This screening covers 10 crystals of four elements. For each crystal, the longitudinal speed of sound, minimum optical phonon frequency, Young's modulus and bulk modulus were computed at the LDA level using VASP 6.6.1.

```
crystal,structure,longitudinal speed of sound (km/s),min. optical phonon at Γ (cm⁻¹),Young's modulus (GPa),bulk modulus (GPa)
HfCrW2N2,P4mm,6.085,106,434.3,335
NbCoRuMo,Pmmm,6.127,101,234.0,280
FeCoRuSi,F-43m,6.755,233,274.2,269
AlNiWMo,F-43m,5.450,160,182.9,240
MgZnSn2O6,R3,6.457,136,184.0,172
Li2NbBiO6,R3,4.516,126,87.3,79
AlCuSeS,R3m,5.245,53,82.3,78
Cd6TeSe3S2,P3m1,3.731,20,42.6,58
ZnCd2Hg3Te6,Cm,3.102,23,42.6,47
Cs2SnPbI6,Pmc2_1,2.311,20,21.6,18
```

Crystals with a higher longitudinal speed of sound tend to have a higher Young's modulus. The trend is not strict. Compare MgZnSn2O6 with HfCrW2N2. The longitudinal speed of sound is 6.457 km/s for MgZnSn2O6 and 6.085 km/s for HfCrW2N2. The Young's modulus, however, is 184.0 GPa for MgZnSn2O6 and 434.3 GPa for HfCrW2N2, so that of MgZnSn2O6 is lower. Compare HfCrW2N2 and NbCoRuMo. Their longitudinal speeds of sound are 6.085 km/s and 6.127 km/s, nearly equal. Their Young's moduli are 434.3 GPa and 234.0 GPa, clearly different.